Band gap, density and volume per atom of crystals that contain calcium: calculated values

The following table gives calculated values of the band gap, density and volume per atom for 10 crystals that contain calcium. All calculations were carried out with PBE in CP2K 2026.2.

| crystal | structure | band gap (eV) | density (g/cm³) | volume per atom (Å³) |
|---|---|---|---|---|
| CaMg3H8 | Immm | 2.12 | 1.49 | 11.2 |
| SrCa3 | Cu3Au type | 0.00 | 1.91 | 45.2 |
| CaSiGe | R3m | 0.00 | 3.30 | 23.6 |
| CaGa2 | R-3m | 0.00 | 3.91 | 25.4 |
| CaSn | Cmcm | 0.00 | 4.26 | 30.9 |
| Ca2SbPO6 | Fm-3m | 2.01 | 4.41 | 12.4 |
| CaGa2As2 | R-3m | 0.00 | 4.57 | 23.9 |
| CaLa2NbO6 | P2_1/c | 0.00 | 5.81 | 14.5 |
| CaNi2Ge2 | I4/mmm | 0.00 | 5.90 | 17.0 |
| SrCaHf2O4F4 | Pm | 4.64 | 6.62 | 13.1 |

The band gap and the volume per atom largely ran against each other: a larger band gap usually came with a smaller volume per atom. An exception was found in SrCaHf2O4F4 and CaMg3H8. Although the band gap was larger for SrCaHf2O4F4 (4.64 eV) than for CaMg3H8 (2.12 eV), the volume per atom of SrCaHf2O4F4 was larger: 13.1 Å³ against 11.2 Å³. The 3 crystals that contain oxygen had a mean volume per atom of 13.3 Å³, the others one of 25.3 Å³.